Calculated maximum atomic spin moments for crystals that contain iron

The following 13 crystals that contain iron were calculated with RPBE in GPAW 26.7.0, and the table reports their maximum atomic spin moments. The geometries were taken from an earlier relaxation performed with PBE. Unlike the other columns, the mean atomic mass is obtained from the formula rather than from the calculations.

| crystal | max. spin moment of an atom (μB) | mean atomic mass (u) |
|---|---|---|
| Fe5Ni3Pt2 (R-3m) | 2.92 | 84.5 |
| Fe2Co4SiPb (R-3m) | 2.74 | 72.8 |
| Fe2Co3Cu3 (P-4m2) | 2.72 | 59.9 |
| CsKFe4As4 (Cmmm) | 0.96 | 69.5 |
| Fe4PdPt3 (Cmmm) | 2.95 | 114.4 |
| Fe2PdIr (P4/mmm) | 2.86 | 102.6 |
| Ba4Nb2AlFeO12 (Amm2) | 3.93 | 50.5 |
| BiFeO3 (R3c) | 3.34 | 62.6 |
| FeCuPt2 (P4/mmm) | 3.16 | 127.4 |
| Fe2BSb (P2_1) | 2.29 | 61.1 |
| K2FeAgF6 (Fm-3m) | 4.09 | 35.6 |
| Fe4Co3Pt (P4/mmm) | 2.84 | 74.4 |
| TaFeGePbO6 (F-43m) | 3.95 | 61.3 |

Comparing the maximum atomic spin moment with the mean atomic mass across the table reveals no consistent pattern. Averaged over the 3 crystals that contain oxygen, the maximum atomic spin moment is 3.74 μB. The remaining crystals average 2.75 μB. The maximum atomic spin moment is largest for K2FeAgF6 and smallest for CsKFe4As4, with values of 4.09 μB and 0.96 μB respectively.